Results for crystals that contain oxygen: band gaps

The calculations used PBEsol+D3(BJ) as implemented in Quantum ESPRESSO 7.5. They were carried out for 9 crystals that contain oxygen. The table gives the resulting band gaps. The calculations used structures relaxed earlier with r2SCAN. The mean atomic mass was taken from the formula. The calculations do not affect it.

| crystal | structure | mean atomic mass (u) | band gap (eV) |
|---|---|---|---|
| Si2N2O | Cmc2_1 | 20.0 | 5.0 |
| SiO2 | Pbcn | 20.0 | 5.8 |
| Sr4As2O | I4/mmm | 73.8 | 1.1 |
| SiGe3O8 | P2 | 31.2 | 2.7 |
| SrO2 | I4/mmm | 39.9 | 2.8 |
| SrBi2O6 | P-31m | 66.8 | 1.3 |
| BaSn2PbO6 | Amm2 | 67.8 | 1.0 |
| NaLaSn2O6 | Fm-3m | 49.5 | 1.6 |
| MgZn3O4 | Cc | 35.6 | 1.3 |

Where the band gap is larger, the mean atomic mass is mostly lower. Compare NaLaSn2O6 with MgZn3O4. NaLaSn2O6 has the larger band gap of the two, 1.6 eV against 1.3 eV. Its mean atomic mass is still higher, 49.5 u against 35.6 u. This pair is an exception. The band gap ranges from 1.0 eV for BaSn2PbO6 to 5.8 eV for SiO2. The 3 crystals that contain silicon have a mean band gap of 4.5 eV. The others have a mean of 1.5 eV. Band gaps calculated with PBEsol+D3(BJ) are usually smaller than measured ones.